## A table of band gap and electron affinity for films with (100) faces

For 7 films with (100) faces I computed the band gap and electron affinity with PBEsol+D3 in SIESTA. The table gives the results.

```
crystal        crystal structure    film  band gap (eV)  electron affinity (eV)
Zn2CdO3(100)              Cmc2_1  10.1 Å           1.05                    5.24
Hg5TeSe4(100)              I-4m2   8.8 Å           0.76                    4.57
K2Zn6O7(100)            P4_2/mnm  10.8 Å           1.22                    3.94
HgCdTe2(100)              Pmn2_1   9.2 Å           1.53                    3.65
CaCdF4(100)                 Pmmn   3.9 Å           4.25                    3.04
MgF2(100)                 rutile   9.4 Å           6.32                    2.91
BaIF(100)                 P4/nmm   9.2 Å           4.25                    0.74
```

- Crystals with a larger band gap mostly have a smaller electron affinity.
- One exception is Zn2CdO3(100): its band gap is larger than that of Hg5TeSe4(100) (1.05 eV against 0.76 eV), yet its electron affinity is larger (5.24 eV against 4.57 eV).
- Zn2CdO3(100) has the largest electron affinity in the table (5.24 eV), and BaIF(100) has the smallest electron affinity (0.74 eV).
- Taking the 3 crystals that contain fluorine separately, I get a mean electron affinity of 2.23 eV. The other crystals average 4.35 eV.